Calculated minimum direct gaps of crystals that contain nitrogen

We calculated the minimum direct gaps for 9 crystals that contain nitrogen and collected the results in the table below. The method was PW91, and the program was ABINIT. All structures had been relaxed with PBE before we ran the calculations described here. The mean atomic mass depended only on the formula, so it was not part of the calculated results.

```
crystal    structure  minimum direct gap (eV)  mean atomic mass (u)
Sc3AlN4         Cmmm                     0.34                 27.23
Y3Sc4GaN8         Pm                     0.40                 39.27
Y3Sc4InN8         Pm                     0.52                 42.09
AlGaIn2N4      P-42m                     0.71                 47.80
ScBN2             Cm                     0.78                 20.95
Ga3AlN4           Pm                     2.24                 36.52
GaAlN2         P-4m2                     2.65                 31.18
GaAlN2          P3m1                     2.69                 31.18
GaAlN2            Pm                     2.78                 31.18
```

Of all the crystals, GaAlN2 (Pm) had the largest minimum direct gap (2.78 eV), while Sc3AlN4 had the smallest (0.34 eV). Sorting the crystals by mean atomic mass did not put the minimum direct gap in any clear order. Among the crystals, 4 contain scandium. Their mean minimum direct gap was 0.51 eV, while the others had a mean minimum direct gap of 2.21 eV.